PBEsol calculations in VASP give the change in volume per atom and density of states near the Fermi level of the 7 point defects in crystals that contain iron listed here.

| crystal | crystal structure | defect | change in volume (%) | DOS within 0.4 eV of the Fermi level (states/eV per atom) |
|---|---|---|---|---|
| LuFe2 | cubic Laves | 12.5% Ta | -1.36 | 0.9 |
| FePd | R-3m | Co-doped, cell of 32 atoms | -0.22 | 0.9 |
| InFeNi6 | P4/mmm | 8.33% Co | -0.03 | 0.9 |
| MnFe2Ni6Pt3 | Pmm2 | 16.7% Li | 0.37 | 0.8 |
| Fe3CoNi4Pd4 | Pmm2 | 16.7% Mn | 0.41 | 0.9 |
| LiFeP | P4/nmm | 12.5% Sb | 3.67 | 0.5 |
| FeNi | P4/mmm | 25% Pt, +0.75% biaxial strain in the (001) plane | 4.71 | 0.8 |

- FeNi with 25% Pt has the largest change in volume per atom, 4.71 %, and LuFe2 with 12.5% Ta the smallest, -1.36 %.
- As a rule, where the change in volume per atom is larger, the density of states near the Fermi level is lower.
- Against this tendency, Fe3CoNi4Pd4 with 16.7% Mn has a larger change in volume per atom than MnFe2Ni6Pt3 with 16.7% Li (0.41 % against 0.37 %) and yet a higher density of states near the Fermi level (0.9 states/eV per atom against 0.8 states/eV per atom).